Calculated volume per atom and density for crystals of space group P-6m2

Below are 16 crystals of space group P-6m2 with their volume per atom and density. All values were calculated in the unnamed code at the r2SCAN+D3(BJ) level.

| crystal | volume per atom (Å³) | density (g/cm³) |
|---|---|---|
| TaMoS4 | 18.7 | 6.00 |
| InTe | 36.0 | 5.60 |
| TiTaSe4 | 21.8 | 6.91 |
| LaScO3 | 18.5 | 4.16 |
| InCuAg2 | 17.1 | 9.58 |
| NaGaTeSe | 31.1 | 4.00 |
| In2CdSiO6 | 12.5 | 6.18 |
| RbSrCO3F | 16.4 | 3.65 |
| MoSeS | 19.1 | 5.99 |
| InSe | 29.6 | 5.44 |
| TaMo3S8 | 18.3 | 5.50 |
| TiNbS4 | 19.4 | 3.84 |
| ZnSnN2 | 14.5 | 6.05 |
| LiNbNCl | 13.0 | 4.78 |
| InS | 26.4 | 4.62 |
| GeSiC2 | 15.0 | 3.45 |

The largest volume per atom in the table is that of InTe (36.0 Å³), the smallest that of In2CdSiO6 (12.5 Å³). Plotted against the density, the volume per atom would show no clear pattern for these entries.

Reminder: density is the average mass of an atom over the volume each atom occupies. In u and Å³ the conversion factor to g/cm³ is 1.6605. For InSe and TaMo3S8 the density is almost equal (5.44 g/cm³, 5.50 g/cm³), while the volume per atom is 29.6 Å³ for the first and 18.3 Å³ for the second. The 4 crystals that contain selenium have a mean volume per atom of 25.4 Å³, the others one of 18.8 Å³.

Caution: some of these crystals exist only on paper, and the calculations cannot tell which of them can be made.